Computed density, band gap and effective electron mass of crystals that contain nickel

GPAW calculations with r2SCAN give the density, band gap and effective electron mass of the 10 crystals that contain nickel listed here. Calculations of this kind cannot confirm that every crystal here can be made. Some exist only on paper.

```
crystal	structure	density (g/cm³)	band gap (eV)	electron mass (mₑ)
LuNiSb	half-Heusler	9.80	0.3	0.690
YNiSb	half-Heusler	7.07	0.4	0.765
YTaNi2Sn2	R3m	8.91	0.4	0.455
YNbNi2Sn2	R3m	7.63	0.5	0.532
TiNiSn	half-Heusler	7.27	0.5	0.801
HfNiGe	half-Heusler	10.44	0.7	0.654
TiNiGe	half-Heusler	6.71	0.8	0.940
HfNiSi	half-Heusler	9.23	0.8	0.665
KNaNiF6	F-43m	3.28	2.4	2.179
Cs2NiF6	Fm-3m	4.13	2.5	4.725
```

Density and effective electron mass tend to move in opposite directions across the table. One departure: LuNiSb exceeds YNbNi2Sn2 in density (9.80 g/cm³ against 7.63 g/cm³), while its effective electron mass of 0.690 mₑ is larger than the 0.532 mₑ of YNbNi2Sn2. Extremes of effective electron mass: Cs2NiF6 at 4.725 mₑ and YTaNi2Sn2 at 0.455 mₑ.